### Calculated bulk modulus, volume per atom and Young's modulus of crystals that contain niobium

For 15 crystals that contain niobium, the bulk modulus, volume per atom and Young's modulus were calculated with PET-MAD-S 1.6, using UPET, and are collected in the table that follows.

| crystal | structure | bulk modulus (GPa) | volume per atom (Å³) | Young's modulus (GPa) |
|---|---|---|---|---|
| Nb2CuAg | P4mm | 140 | 16.5 | 77 |
| HfNb2MoC4 | C2/m | 282 | 11.2 | 399 |
| NbV2CN2 | Pm | 262 | 10.4 | 380 |
| ZrNbC2 | P4/mmm | 248 | 12.1 | 414 |
| TaNbGa6 | C2/m | 113 | 15.6 | 179 |
| TaNbCN | P3 | 268 | 11.8 | 397 |
| TiNbAl6 | P4/mmm | 110 | 15.7 | 217 |
| TiNbCN | P4/mmm | 253 | 10.5 | 402 |
| TiNbSi4 | F222 | 147 | 14.2 | 294 |
| TiNbSi4 | Pmma | 142 | 14.4 | 232 |
| NbMoN2 | Cm | 288 | 10.4 | 453 |
| TaNbAl4 | P2 | 120 | 16.5 | 85 |
| Hf2TiNbC4 | C2/m | 242 | 11.5 | 429 |
| Nb3Mo2N5 | R-3m | 259 | 10.6 | 121 |
| NbW2Mo2 | Fmmm | 186 | 16.3 | 242 |

Averaged over the 5 crystals that contain nitrogen, the volume per atom is 10.7 Å³. For the remaining crystals the mean is 14.4 Å³. A higher bulk modulus is generally accompanied by a smaller volume per atom in this table. Consider, as a counterexample, TaNbCN and TiNbCN. The bulk modulus is 268 GPa for TaNbCN and 253 GPa for TiNbCN, whereas the volume per atom is 11.8 Å³ and 10.5 Å³, so the volume per atom of TaNbCN is larger despite its higher bulk modulus.